# Calculated change in volume per atom and density of states near the Fermi level of sulfur-doped crystals

Here we present change in volume per atom and density of states near the Fermi level for 10 sulfur-doped crystals, all calculated with PBEsol in VASP 6.6.1.

| crystal | crystal structure | defect | change in volume (%) | DOS within 0.4 eV of the Fermi level (states/eV per atom) |
|---|---|---|---|---|
| ZrHfCN | R3m | S-doped, cell of 28 atoms | 3.18 | 0.256 |
| Ti2MoCN2 | P-6m2 | S-doped, cell of 24 atoms | 4.04 | 0.559 |
| ThN | rock salt | S-doped, cell of 32 atoms | 2.07 | 0.434 |
| Hf2Ta3C5 | R-3m | S-doped, cell of 30 atoms | 2.42 | 0.269 |
| PdSbSe | P2_13 | S-doped, cell of 24 atoms | -0.80 | 0.392 |
| RhB | NiAs type | S-doped, cell of 32 atoms | 2.55 | 0.225 |
| Zr2CN | R-3m | S-doped, cell of 28 atoms | 3.12 | 0.264 |
| Ti3CrN4 | P4/mmm | S-doped, cell of 32 atoms | 3.92 | 0.446 |
| WN | WC type | S-doped, cell of 36 atoms | 2.44 | 0.506 |
| Sn4As3P | Pm-3m | S-doped, cell of 32 atoms | -0.19 | 0.352 |

Among these crystals, S-doped Ti2MoCN2 has the highest density of states near the Fermi level (0.559 states/eV per atom) and S-doped RhB the lowest (0.225 states/eV per atom). In this table, the change in volume per atom and the density of states near the Fermi level show no clear relation.

On average, the density of states near the Fermi level is 0.411 states/eV per atom for the 6 crystals that contain nitrogen and 0.309 states/eV per atom for the others. The change in volume per atom hardly separates S-doped Hf2Ta3C5 (2.42 %) from S-doped WN (2.44 %), whereas the density of states near the Fermi level does (0.269 states/eV per atom versus 0.506 states/eV per atom).